We used VASP 6.6.1 with PBEsol to calculate the electron affinity, ionisation energy and minimum direct gap of 7 films that contain oxygen. The table shows the values.

| crystal | crystal structure | film | electron affinity (eV) | ionisation energy (eV) | minimum direct gap (eV) |
|---|---|---|---|---|---|
| GeSnO4(100) | P-42_1m | 4.6 Å | 5.9 | 8.426 | 2.638 |
| ZrTiO4(001) | C2/m | 6.5 Å | 4.8 | 8.439 | 3.627 |
| ZnO(100) | – | 11 Å, Zn at the surface | 4.7 | 5.688 | 0.961 |
| Ag2O(111) | – | 11 Å, O at the surface | 4.7 | 5.055 | 0.386 |
| HfZnO3(11-20) | R3c | 5.3 Å | 3.9 | 6.580 | 2.813 |
| In2Ag3BiO6(010) | C2/m | 15.3 Å | 3.6 | 5.093 | 1.618 |
| MgZn2O3(110) | – | 9 Å, Mg at the surface | 3.5 | 4.321 | 0.805 |

Of all entries, ZrTiO4(001) has the largest minimum direct gap (3.627 eV). Ag2O(111) has the smallest (0.386 eV). Crystals with a larger minimum direct gap mostly have a higher ionisation energy as well. An exception is HfZnO3(11-20). Its minimum direct gap is larger than that of GeSnO4(100) (2.813 eV against 2.638 eV), but its ionisation energy is lower: 6.580 eV against 8.426 eV.